# Calculated change in volume per atom and distance to the site's neighbours for point defects in crystals that contain cadmium

In the following table, 8 point defects in crystals that contain cadmium are compared by their change in volume per atom and distance to the site's neighbours. These values come from calculations with PET-OMAD-S+D3(BJ) in UPET.

```
crystal	crystal structure	defect	change in volume (%)	mean distance to neighbours (Å)
ZnCd2HgSe3S	Pm	As-doped, cell of 32 atoms	-0.1	2.4855
CdHgS2	Pna2_1	Zn-doped, cell of 32 atoms	-1.7	2.3211
MgZn3Cd2O6	C2	12.5% Sb	0.5	2.1206
ZnCd3S4	P-43m	25% In	2.0	2.4704
Cd2Hg4Te3S3	P3m1	25% Ga	-1.5	2.4838
Cd5Se2S3	I-4m2	20% Ag	-2.3	2.4790
Mg2ZnCdO4	P3m1	6.25% Cl	3.9	2.3522
CdZnS2	P-4m2	25% In	1.6	2.5224
```

The largest change in volume per atom is found for Mg2ZnCdO4 with 6.25% Cl and the smallest for Cd5Se2S3 with 20% Ag, with values of 3.9 % and -2.3 %. For this set of crystals, the distance to the site's neighbours does not follow the change in volume per atom in any obvious way. Taking only the 5 crystals that contain zinc, the mean change in volume per atom comes out as 1.6 %, compared with -1.8 % for the remaining ones.